# Calculated lattice parameter c and density of states near the Fermi level of crystals of space group Amm2 that contain copper

Below are 6 crystals of space group Amm2 that contain copper with their lattice parameter c and density of states near the Fermi level. We computed them with AM05, using VASP.

```
crystal,c (Å),DOS within 0.2 eV of the Fermi level (states/eV per atom)
LiGaNi3Cu3,8.73,0.5
LiNi3Cu3Sn,9.02,0.5
LiNi3Cu3Ge,8.77,0.5
Al3CoNiCu,12.29,0.4
Al3NiCuRu,12.35,0.4
Al3NiCuRh,12.51,0.3
```

The lattice parameter c is largest for Al3NiCuRh, with 12.51 Å, and smallest for LiGaNi3Cu3, with 8.73 Å. In most cases, the crystal with the higher density of states near the Fermi level has the smaller lattice parameter c. The 3 crystals that contain lithium have a mean lattice parameter c of 8.84 Å. For the others, the mean is 12.38 Å. Not all of these crystals may be possible to make. Some are known only from calculations.